The table lists 8 films that contain palladium together with their surface energy, density of states near the Fermi level, mean nearest-neighbour distance and work function, calculated with LDA in the unnamed plane-wave code.

```
crystal          crystal structure    film  surface energy (J/m²)  DOS within 0.2 eV of the Fermi level (states/eV per atom)  mean nearest-neighbour distance (Å)  work function (eV)
LaPd2As2(100)               I4/mmm  10.6 Å                   1.29                                                       0.39                                 2.58               4.153
ThPd2Si2(100)               I4/mmm   4.2 Å                   1.86                                                       0.61                                 2.51               4.481
Pd2Si(10-10)                 P-62m  22.2 Å                   1.87                                                       0.21                                 2.41               5.059
PdPtSi2(010)                Pmc2_1  17.8 Å                   2.38                                                       0.43                                 2.39               5.026
NiPdGe2(010)                Pmc2_1   5.9 Å                   1.83                                                       0.53                                 2.38               4.557
Co2Ni2Pd(110)                 I4mm   7.1 Å                   2.58                                                       1.26                                 2.36               5.200
NiPdSi2(010)                P2_1/m   6.7 Å                   1.95                                                       0.40                                 2.25               4.918
Co3Pd2PtO6(100)               C2/m   6.3 Å                   2.50                                                       0.72                                 1.81               5.684
```

Crystals with a larger work function tend to have a higher surface energy as well. An exception is Pd2Si(10-10) compared with PdPtSi2(010). Although Pd2Si(10-10) has the larger work function, 5.059 eV against 5.026 eV, its surface energy of 1.87 J/m² is lower than the 2.38 J/m² of PdPtSi2(010).